Boron vacancies in crystals that contain boron: outward shift of the neighbours and maximum shift of a host atom

The table below lists the outward shift of the neighbours and maximum shift of a host atom of 12 boron vacancies in crystals that contain boron, all calculated with SevenNet-0 in SevenNet.

| crystal | crystal structure | defect | mean outward shift of neighbours (Å) | max. shift of a host atom (Å) |
|---|---|---|---|---|
| AlBN2 | P-4m2 | B vacancy, cell of 63 atoms | 0.483 | 0.488 |
| B13C2 | R-3m | B vacancy (next to 2 C), cell of 29 atoms | 0.153 | 0.153 |
| BN | wurtzite | B vacancy, cell of 35 atoms | 0.151 | 0.168 |
| ScBC | P6_3/mmc | B vacancy, cell of 23 atoms | 0.094 | 0.094 |
| Al3GaB2As6 | Cm | B vacancy (site 2 of 2), cell of 35 atoms | 0.078 | 0.210 |
| RuB2 | Pmmn | B vacancy, cell of 23 atoms | 0.046 | 0.068 |
| YNi2B2C | I4/mmm | B vacancy, cell of 29 atoms | 0.015 | 0.051 |
| B2SbAs | R3m | B vacancy (next to 3 As and 1 Sb), cell of 27 atoms | 0.015 | 0.041 |
| ReB2 | P6_3/mmc | B vacancy, cell of 53 atoms | 0.005 | 0.050 |
| B3AsP2 | I-4m2 | B vacancy (next to 2 As and 2 P), cell of 29 atoms | −0.019 | 0.114 |
| Fe2Co21B6 | Fm-3m | B vacancy, cell of 28 atoms | −0.024 | 0.030 |
| WB2 | P6_3/mmc | B vacancy (site 3 of 3), cell of 47 atoms | −0.034 | 0.037 |

The maximum shift of a host atom is largest for the B vacancy in AlBN2 (0.488 Å) and smallest for the B vacancy in Fe2Co21B6 (0.030 Å). By and large, the outward shift of the neighbours rises with the maximum shift of a host atom. Crystals whose maximum shift of a host atom is larger tend to have an outward shift of the neighbours that is larger. It does not hold for the B vacancy in B3AsP2 against the B vacancy in YNi2B2C: maximum shift of a host atom 0.114 Å against 0.051 Å, but outward shift of the neighbours −0.019 Å against 0.015 Å, so the outward shift of the neighbours of the B vacancy in B3AsP2 is smaller.